# Crystals that contain neodymium, computed Poisson's ratio, Debye temperature and Young's modulus

The table lists Poisson's ratio, Debye temperature and Young's modulus for 8 crystals that contain neodymium. All values were calculated with MACE-MPA-0 in MACE.

\begin{tabular}{lrrrr}
\hline
crystal & structure & Poisson's ratio & elastic Debye temperature (K) & Young's modulus (GPa) \\
\hline
NdAlAu & P6\_3/mmc & 0.299 & 225.2 & 85.73 \\
NdMn6Si3Ge3 & P3m1 & 0.221 & 466.6 & 199.90 \\
NdMn6SiGe5 & P-6m2 & 0.211 & 435.2 & 190.76 \\
NaNdTa2O6 & Fm-3m & 0.362 & 397.8 & 169.53 \\
NaNdBiI & P4/mmm & 0.299 & 168.1 & 42.49 \\
NdMn6Si5Ge & P6mm & 0.236 & 471.3 & 184.34 \\
LaNdS2 & P4/mmm & 0.292 & 295.9 & 101.58 \\
NdYO3 & P3m1 & 0.390 & 303.6 & 86.03 \\
\hline
\end{tabular}

The Young's modulus is highest for NdMn6Si3Ge3 (199.90 GPa) and lowest for NaNdBiI (42.49 GPa). Where the Young's modulus is higher, the Debye temperature is mostly higher too. Compare NdMn6Si3Ge3 and NdMn6Si5Ge. For NdMn6Si3Ge3, the Young's modulus is 199.90 GPa, for NdMn6Si5Ge it is 184.34 GPa. So the Young's modulus of NdMn6Si3Ge3 is higher. But the Debye temperature of NdMn6Si3Ge3, 466.6 K, is lower than that of NdMn6Si5Ge, 471.3 K. 3 crystals contain germanium. Their mean Young's modulus is 191.67 GPa. For the others it is 97.07 GPa.